**The formation energy and elastic constant C13 of crystals that contain aluminium**

The table lists the formation energy and elastic constant C13 of 7 crystals that contain aluminium. All values were calculated with PBE+D3(BJ) in Quantum ESPRESSO.

```
crystal  structure  formation energy (eV/atom)  C13 (GPa)
AlBPN        P-6m2                       -0.45       5.14
Al2TeSe        R3m                       -0.44       9.48
Al2SeS         R3m                       -0.78       9.51
Al4SeS3       P3m1                       -0.85       9.90
AlGaSeS       P3m1                       -0.71      10.48
AlBPN          R3m                       -0.81      56.86
AlGaO3         R3m                       -2.31      79.64
```

In most cases, a higher elastic constant C13 goes with a lower formation energy. Al2TeSe and AlBPN (P-6m2) go against this tendency. The elastic constant C13 of Al2TeSe is higher, 9.48 GPa against 5.14 GPa. Yet its formation energy is higher, -0.44 eV/atom against -0.45 eV/atom. Of all crystals in the table, AlGaO3 has the highest elastic constant C13, at 79.64 GPa. The lowest elastic constant C13 belongs to AlBPN (P-6m2), at 5.14 GPa.